For 11 crystals that contain indium, we calculated the band gap, density of states near the Fermi level and mean nearest-neighbour distance with r2SCAN+D3(BJ), using GPAW 26.7.0. The results are collected in the table.

```
crystal	structure	band gap (eV)	DOS within 0.2 eV of the Fermi level (states/eV per atom)	mean nearest-neighbour distance (Å)
SrIn	CsCl type	0.00	0.51	3.484
GaIn2SeS3	P3m1	0.00	0.42	2.456
InCu2Au	F-43m	0.00	0.25	2.711
In2PTe	Imma	0.00	0.19	2.755
InAg	CsCl type	0.00	0.37	2.972
In2O	Pn-3m	0.00	0.44	2.164
GaIn2S4	P3m1	0.00	0.41	2.442
In2Te3	R-3m	0.00	0.22	2.926
LiIn	CsCl type	0.00	0.27	2.889
NbInTe2Se2	P-6m2	0.00	1.14	2.773
Li3In	Fm-3m	0.00	0.36	2.842
```

The mean nearest-neighbour distance ranges from 2.164 Å for In2O to 3.484 Å for SrIn. The mean nearest-neighbour distance does not follow the density of states near the Fermi level in any clear way here.